### Density of states near the Fermi level and distance to the site's neighbours across a set of point defects in crystals that contain nitrogen

Here we collect 11 point defects in crystals that contain nitrogen and list their density of states near the Fermi level and distance to the site's neighbours. All values were calculated with PBE, using ABINIT.

```
crystal     crystal structure                                          defect  DOS within 0.4 eV of the Fermi level (states/eV per atom)  mean distance to neighbours (Å)
ZrTiVN3                 P-3m1                                         16.7% S                                                      0.653                             2.66
In4SbP2N                 Pmm2                                          25% Sn                                                      0.129                             2.31
HfN                 rock salt                                        12.5% Zr                                                      0.288                             2.30
ZrN                 NiAs type                                          25% Hf                                                      0.290                             2.28
ZrHfN2                  P-6m2                                         16.7% C                                                      0.263                             2.27
HfTi2CN2                 P3m1  25% Nb, +1% biaxial strain in the (0001) plane                                                      0.354                             2.23
TaWN2                  Pmc2_1                                           25% C                                                      0.245                             2.22
Ti2CN                    R-3m                                           25% O                                                      0.341                             2.20
Ta3Cr3W2N4               P4mm                                           25% C                                                      0.399                             2.20
AlGa5PN5                 P3m1                                           20% O                                                      0.137                             2.07
Al2Ga4PN5                P3m1                                           20% O                                                      0.167                             1.99
```

Of all the crystals listed, ZrTiVN3 with 16.7% S has the highest density of states near the Fermi level (0.653 states/eV per atom) and In4SbP2N with 25% Sn the lowest (0.129 states/eV per atom). Knowing the density of states near the Fermi level of a crystal here tells you little about its distance to the site's neighbours.